Calculated minimum direct gap and effective electron mass of crystals that contain silicon

The minimum direct gap and effective electron mass given here for 9 crystals that contain silicon were obtained by calculation, with TASK as the method and GPAW as the code. These calculations start from structures relaxed in a preceding step with PBE.

```
crystal	minimum direct gap (eV)	electron mass (mₑ)
ZnSiN2 (R3m)	1.632	0.263
GeSiC2 (P3m1)	3.917	0.306
SiSnC2 (P3m1)	2.546	0.312
SnSiO4 (Cmmm)	3.541	0.319
SiC (P6_3mc)	4.196	0.328
Si3PbC4 (P3m1)	1.463	0.329
SiC (P3m1)	3.669	0.337
Zr3Si3N8 (R3)	3.375	0.944
TiSiO4 (Cmmm)	1.908	1.025
```

Looking at the effective electron mass column, TiSiO4 stands at the top with 1.025 mₑ, whereas ZnSiN2, at 0.263 mₑ, has the smallest effective electron mass of the table. Within this set of crystals, the minimum direct gap does not depend on the effective electron mass in any evident manner.